Band gaps for crystals that contain antimony

We calculated band gaps for 8 crystals that contain antimony. The method was PBE. The program was CP2K. The results are listed below. The input structures had been relaxed with r2SCAN. The mean atomic mass is derived from the formula, not from the calculations.

| crystal | mean atomic mass (u) | band gap (eV) |
|---|---|---|
| NaSbO3 (R-3) | 38.55 | 2.93 |
| AuSn8Sb (C222) | 126.84 | 0.00 |
| SrMnSbF (P4/nmm) | 70.83 | 0.54 |
| Hg3Sb2 (Pn-3m) | 169.06 | 0.00 |
| PdSbTe (P2_13) | 118.59 | 0.00 |
| GaB5Sb6 (Cm) | 71.19 | 0.28 |
| Al4SbP3 (R3m) | 40.33 | 0.15 |
| AlGaIn3Sb5 (R3m) | 105.00 | 0.00 |

Where the mean atomic mass is higher, the band gap is usually smaller. SrMnSbF and Al4SbP3 run against this tendency. The mean atomic mass of SrMnSbF is higher, at 70.83 u against 40.33 u. Yet its band gap is larger, at 0.54 eV against 0.15 eV.

The band gaps here come from PBE. They are usually smaller than measured gaps.